### Crystals of four elements: calculated formation energy, volume per atom, density and band gap

Using Quantum ESPRESSO with PBEsol, we computed the formation energy, volume per atom, density and band gap of 10 crystals of four elements, and the table reports the results.

```
crystal      structure  formation energy (eV/atom)  volume per atom (Å³)  density (g/cm³)  band gap (eV)
Li2ScRhO4        P-3m1                     -2.0157                  12.0             3.91            1.0
Fe2Ni3Pd2Pt       Pmm2                     -0.1044                  12.5            11.59            0.0
Li2YB2C         I4/mmm                     -0.1797                  12.5             3.01            0.0
MnCoNi3Pt3       P-4m2                     -0.1460                  12.6            14.44            0.0
La4ZrHf2O12        R-3                     -3.5851                  13.5             7.76            4.1
Ba2ZrTiO6         Amm2                     -3.3051                  13.9             6.11            2.8
Sr2HfPbO6         I4/m                     -2.5969                  14.0             7.80            2.4
WMoTeO9           P2/m                     -1.6080                  14.8             5.15            0.3
Cr2AlCuS6           R3                     -0.6484                  16.5             3.90            0.0
MgNiPI            Pmm2                     -0.2605                  23.7             4.22            0.0
```

Averaged over the 5 crystals that contain oxygen, the band gap is 2.1 eV. For the remaining crystals, the average is 0.0 eV. The band gap and the formation energy broadly move in opposite directions: a larger band gap usually goes with a lower formation energy.